This table collects calculated electron affinity and band gap for 9 films that contain bromine. All values come from PBEsol calculations carried out in VASP. Structural relaxation had been carried out earlier with PBE.

| crystal | crystal structure | film | electron affinity (eV) | band gap (eV) |
|---|---|---|---|---|
| KBr(001) | rock salt | 6.7 Å | 1.665 | 4.325 |
| KBrO3(11-20) | R3m | 18.1 Å | 2.358 | 4.056 |
| RbKIBr(110) | P4/mmm | 14.1 Å | 1.875 | 3.927 |
| Cs2BrCl(10-10) | R-3m | 4.4 Å | 1.747 | 3.436 |
| Li5I3Br2(110) | – | 11 Å, Br at the surface | 2.042 | 3.266 |
| CsTlBrCl(110) | P4mm | 13.7 Å | 1.963 | 3.255 |
| Cd3Br2F4(111) | – | 10 Å, Br at the surface | 5.178 | 1.953 |
| CuAgBr2(11-20) | R3m | 8.4 Å | 4.317 | 0.956 |
| TiBrCl(100) | P4/nmm | 6.9 Å | 3.598 | 0.414 |

- The electron affinity ranges from 1.665 eV for KBr(001) to 5.178 eV for Cd3Br2F4(111).
- The band gap and the electron affinity broadly move in opposite directions: where the former is larger, the latter is usually smaller.
- Compared with Cs2BrCl(10-10), KBrO3(11-20) has the larger band gap (4.056 eV against 3.436 eV) and yet the larger electron affinity (2.358 eV against 1.747 eV).
- Among the entries, 3 crystals contain potassium. Their mean electron affinity is 1.966 eV, while that of the others is 3.141 eV.